### Effective electron mass and minimum direct gap across crystals of three elements

The values below are calculated with revPBE in GPAW and cover the effective electron mass and minimum direct gap of 12 crystals of three elements. We use crystal structures that were previously relaxed with PBE.

| crystal | structure | electron mass (mₑ) | minimum direct gap (eV) |
|---|---|---|---|
| BaSrF4 | R-3m | 0.508 | 6.876 |
| BeSO4 | F-43m | 0.453 | 6.318 |
| BaSnF6 | R-3 | 0.809 | 5.730 |
| Cd2SO4 | P2/c | 0.361 | 2.511 |
| CaY2Se4 | spinel | 0.519 | 2.245 |
| SiCO4 | Cmmm | 0.470 | 1.844 |
| HgSO4 | F-43m | 0.812 | 1.605 |
| Si7SnC8 | Pm | 0.355 | 1.587 |
| CdBi2S4 | I-42d | 0.231 | 1.389 |
| GaIn3O6 | R3 | 0.155 | 1.321 |
| BiSbSe3 | Cc | 0.250 | 1.050 |
| HfTiS4 | P-4m2 | 0.153 | 0.396 |

With 6.876 eV, BaSrF4 tops the table in minimum direct gap, and HfTiS4 comes last with 0.396 eV. The data show a broad trend in which the minimum direct gap is larger where the effective electron mass is larger. HgSO4 departs from this trend: its effective electron mass is larger than that of BeSO4 (0.812 mₑ against 0.453 mₑ), yet its minimum direct gap is smaller (1.605 eV against 6.318 eV).